For 8 crystals of the WC type we tabulate the lattice parameters a. These are computed results, obtained with GFN1-xTB using tblite. Unlike the other columns, the mean atomic mass is fixed by the formula and was not computed.

```
crystal   a (Å)  mean atomic mass (u)
BN       2.4907                 12.41
VC       2.7896                 31.48
TiC      2.9656                 29.94
BP       3.0032                 20.89
GeC      3.0519                 42.32
TiS      3.2657                 39.96
TiSe     3.4596                 63.42
InP      3.7591                 72.90
```

There is a tendency, rather than a strict rule, for a higher mean atomic mass to accompany a larger lattice parameter a. The trend does not hold for VC and BP. Although the mean atomic mass of VC is higher (31.48 u against 20.89 u), its lattice parameter a of 2.7896 Å is smaller than the 3.0032 Å of BP. Of the crystals listed, InP has the largest lattice parameter a (3.7591 Å) and BN the smallest (2.4907 Å).